# Calculated outward shift of the neighbours, maximum shift of a host atom and defect formation energy of silicon vacancies

Calculated with PET-OMat-S in UPET 0.3.1, the outward shift of the neighbours, maximum shift of a host atom and defect formation energy of 15 silicon vacancies are collected in the table below.

```
crystal     crystal structure                                                                                defect  mean outward shift of neighbours (Å)  max. shift of a host atom (Å)  defect formation energy (eV)
LaRu2Si2               I4/mmm                                                          Si vacancy, cell of 24 atoms                                -0.036                           0.07                          4.40
CoNi3Si8                Pm-3m                                                          Si vacancy, cell of 23 atoms                                 0.019                           0.09                          1.48
NbPt2Si3               Pmc2_1                            Si vacancy (next to 1 Nb, 5 Pt and 2 Si), cell of 23 atoms                                -0.001                           0.12                          2.19
Ti2TaNbSi8                 Cm                                            Si vacancy (site 3 of 6), cell of 23 atoms                                -0.015                           0.13                          0.94
SiO2                 P4_2/mnm                 Si vacancy, −3.6% biaxial strain in the (001) plane, cell of 23 atoms                                 0.093                           0.13                         13.69
RhSi                    P2_13                                                          Si vacancy, cell of 31 atoms                                 0.045                           0.15                          1.28
SiC                      P3m1                                            Si vacancy (site 4 of 5), cell of 39 atoms                                 0.193                           0.21                          7.03
Si3Ge                    P3m1                                            Si vacancy (site 2 of 9), cell of 47 atoms                                -0.095                           0.21                          2.59
Si4Ge5Sn                  R3m                                            Si vacancy (site 2 of 4), cell of 29 atoms                                -0.155                           0.28                          2.50
SrAuSi3                  I4mm  Si vacancy (5-fold site), +0.75% biaxial strain in the (001) plane, cell of 24 atoms                                -0.218                           0.39                          1.21
Si2GeC                   Pmm2                                            Si vacancy (next to 2 C), cell of 31 atoms                                 0.294                           0.55                          1.62
Si7GeSn4                   Pm                                            Si vacancy (site 5 of 7), cell of 23 atoms                                -0.366                           0.56                          1.78
Si13Ge                    R3m                                          Si vacancy (site 10 of 13), cell of 41 atoms                                -0.277                           0.60                          3.53
HfSi3Ge2N8                 C2                                            Si vacancy (site 1 of 2), cell of 27 atoms                                -0.450                           1.75                          6.04
SiGe5Sn2                  R3m                                                          Si vacancy, cell of 31 atoms                                -0.464                           1.91                          1.27
```

Among these crystals, the Si vacancy in SiO2 has the highest defect formation energy, at 13.69 eV, while the Si vacancy in Ti2TaNbSi8 has the lowest, at 0.94 eV. In this table, the defect formation energy and the outward shift of the neighbours show no clear relation. Nearly equal in defect formation energy, at 1.28 eV and 1.27 eV, the Si vacancy in RhSi and the Si vacancy in SiGe5Sn2 still differ clearly in outward shift of the neighbours, at 0.045 Å and -0.464 Å.